# Computed shear modulus, Debye temperature, longitudinal speed of sound and minimum optical phonon frequency in a set of crystals of space group C2/m

The following values of shear modulus, Debye temperature, longitudinal speed of sound and minimum optical phonon frequency were obtained by calculation for 13 crystals of space group C2/m. All calculations used SevenNet-l3i5 as implemented in SevenNet.

```
crystal	shear modulus (GPa)	elastic Debye temperature (K)	longitudinal speed of sound (km/s)	min. optical phonon at Γ (cm⁻¹)
Ti3CN2	155.55	846	9.49	171
ScAlInN3	83.87	572	7.14	-183
ZrHf2NbO8	75.09	460	6.54	67
Sr2HfRuO6	54.53	398	5.88	55
Co5Cu	70.55	420	5.48	99
Cd5SeS4	28.38	262	4.22	48
Cd4PbS5	26.51	247	4.05	44
Al4GeO8	93.48	751	8.72	161
WMo3Si8	94.90	510	6.86	90
Ca2HfTeO6	64.72	462	6.20	-202
Hf3VO8	86.07	472	6.32	66
Ti3VO8	90.63	704	8.96	-98
NaAu7O4	7.38	105	2.55	21
```

A higher Debye temperature mostly goes together with a higher shear modulus in this table. Ti3VO8 and WMo3Si8 do not follow the tendency. The Debye temperature is 704 K for Ti3VO8 and 510 K for WMo3Si8, so higher for Ti3VO8, while the shear modulus of Ti3VO8 (90.63 GPa) is lower than that of WMo3Si8 (94.90 GPa). The highest shear modulus in the table is that of Ti3CN2, at 155.55 GPa, and the lowest is that of NaAu7O4, at 7.38 GPa. In the phonon data tabulated below, imaginary frequencies appear with a negative sign. A structure with such a frequency is not stable in this form.